## Calculated birefringence, longitudinal speed of sound and bulk modulus of crystals that contain barium

The table below lists the birefringence, longitudinal speed of sound and bulk modulus of 13 crystals that contain barium, all calculated with PBEsol in the unnamed plane-wave code. A calculation like this says nothing about whether all of these crystals can be made. Some exist only on paper.

| crystal | structure | birefringence, extraordinary less ordinary index | longitudinal speed of sound (km/s) | bulk modulus (GPa) |
|---|---|---|---|---|
| BaNa2SiS4 | I-42m | 0.0673 | 4.1 | 36 |
| BaO | NiAs type | 0.0597 | 4.3 | 76 |
| Ba3Ta2O8 | R-3m | 0.0357 | 4.0 | 75 |
| BaTiO3 | cubic perovskite | 0.0000 | 7.4 | 180 |
| Ba2TaAsO6 | Fm-3m | 0.0000 | 5.8 | 152 |
| Ba2ZrPbO6 | Fm-3m | 0.0000 | 5.8 | 142 |
| Ba3Zr2PbO9 | P-3m1 | −0.0029 | 6.1 | 149 |
| Ba2ClF3 | R3m | −0.0063 | 3.6 | 37 |
| Ba2Ti3PbO9 | P-3m1 | −0.0102 | 6.9 | 184 |
| Ba5Br8Cl2 | P4/n | −0.0374 | 2.9 | 25 |
| Ba4I2BrClF4 | I4mm | −0.0431 | 3.1 | 30 |
| BaTiO3 | R3m | −0.0905 | 5.8 | 123 |
| BaYSe2F | P4/mmm | −0.3897 | 4.5 | 60 |

The highest longitudinal speed of sound in this table is that of BaTiO3 (cubic perovskite), 7.4 km/s, while the lowest is that of Ba5Br8Cl2, 2.9 km/s. The bulk modulus and the longitudinal speed of sound tend to rise together in this table, although not without exception. Compared with BaYSe2F, BaO has the higher bulk modulus (76 GPa against 60 GPa), yet its longitudinal speed of sound of 4.3 km/s is lower than the 4.5 km/s of BaYSe2F. The mean longitudinal speed of sound is 6.7 km/s for the 3 crystals that contain titanium, and 4.4 km/s for those that do not.